The table below lists the density, density of states near the Fermi level and volume per atom of 8 crystals that contain germanium, calculated at the MS2 level with GPAW 26.7.0.

<table>
<tr><th>crystal</th><th>density (g/cm³)</th><th>DOS within 0.2 eV of the Fermi level (states/eV per atom)</th><th>volume per atom (Å³)</th></tr>
<tr><td>Ca2LiGe (F-43m)</td><td>2.7</td><td>0.6</td><td>24.276</td></tr>
<tr><td>SiGe (NiAs type)</td><td>4.8</td><td>0.3</td><td>17.531</td></tr>
<tr><td>Si3Ge2PbC2 (Cm)</td><td>5.3</td><td>0.2</td><td>17.962</td></tr>
<tr><td>GeAs (rock salt)</td><td>6.5</td><td>0.3</td><td>18.950</td></tr>
<tr><td>LiCd2Ge (F-43m)</td><td>6.7</td><td>0.4</td><td>18.864</td></tr>
<tr><td>CoNi3Si2Ge2 (Pm)</td><td>7.3</td><td>0.3</td><td>12.345</td></tr>
<tr><td>AuGe2 (fluorite)</td><td>9.6</td><td>0.5</td><td>19.762</td></tr>
<tr><td>Ni2Pt2Si3Ge (Pm)</td><td>10.1</td><td>0.3</td><td>13.709</td></tr>
</table>

The density of states near the Fermi level and the volume per atom tend to increase together, so that crystals whose density of states near the Fermi level is higher mostly show a larger volume per atom. This trend does not hold for every pair, however. Of CoNi3Si2Ge2 and Si3Ge2PbC2, CoNi3Si2Ge2 has the higher density of states near the Fermi level (0.3 states/eV per atom against 0.2 states/eV per atom), yet its volume per atom (12.345 Å³) is smaller than that of Si3Ge2PbC2 (17.962 Å³). Of all entries, Ca2LiGe shows the highest density of states near the Fermi level, 0.6 states/eV per atom, and Si3Ge2PbC2 the lowest, 0.2 states/eV per atom. Averaged over the 4 crystals that contain silicon, the density of states near the Fermi level is 0.3 states/eV per atom, compared with 0.5 states/eV per atom for the others.